**Crystals that contain oxygen: band gaps**

Listed are 9 crystals that contain oxygen with their band gaps, as calculated with PBEsol in GPAW. All structures had been relaxed with r2SCAN before these calculations. The mean atomic mass is not a calculated result but follows from the formula.

```
crystal,mean atomic mass (u),band gap (eV)
NbPb2BiO6 (Amm2),81.2,1.7
Hf2N2O (P2),80.2,1.9
Ba2SrHf4PbO12 (I4/mmm),73.8,3.7
Zr2SnPb3O9 (Amm2),71.1,2.7
WO3 (P-42_1m),58.0,1.1
BaSrZr2O6 (Imm2),50.3,3.3
La2Ti2O7 (Fd-3m),44.1,2.9
Si2GePbO8 (P3m1),38.7,1.4
SnSiO4 (P-42_1m),35.1,1.8
```

The mean atomic mass and the band gap show no clear relation in this table. Ba2SrHf4PbO12 has the largest band gap in the table, 3.7 eV. The smallest band gap, 1.1 eV, belongs to WO3. The band gaps here come from PBEsol, which usually gives smaller values than measurement. Not all of these crystals are necessarily possible to make. Calculations like these do not decide this, and some exist only on paper.